### Table of maximum gap near the Fermi level and outward shift of the neighbours for bismuth vacancies

I ran rVV10 calculations in the unnamed plane-wave code for 6 bismuth vacancies. The table gives their maximum gap near the Fermi level and outward shift of the neighbours.

| crystal | crystal structure | defect | max. gap near the Fermi level (eV) | mean outward shift of neighbours (Å) |
|---|---|---|---|---|
| BiBrO | P4/nmm | Bi vacancy, cell of 23 atoms | 2.2 | 0.2 |
| Bi2SeO5 | Aem2 | Bi vacancy (site 2 of 3), cell of 31 atoms | 1.9 | 0.0 |
| GeBi2Te4 | R-3m | Bi vacancy, cell of 27 atoms | 0.7 | 0.0 |
| GeBi2Sb2Te7 | P3m1 | Bi vacancy (site 1 of 2), cell of 47 atoms | 0.3 | −0.1 |
| BiCl | C2/m | Bi vacancy (3-fold site), cell of 23 atoms | 0.3 | −0.3 |
| SnBiSbTe4 | R-3m | Bi vacancy, cell of 41 atoms | 0.3 | −0.1 |

For outward shift of the neighbours, the Bi vacancy in BiBrO is at the top with 0.2 Å. The Bi vacancy in BiCl is at the bottom with −0.3 Å. Crystals with a larger maximum gap near the Fermi level mostly have a larger outward shift of the neighbours as well. It is a tendency, not a strict rule.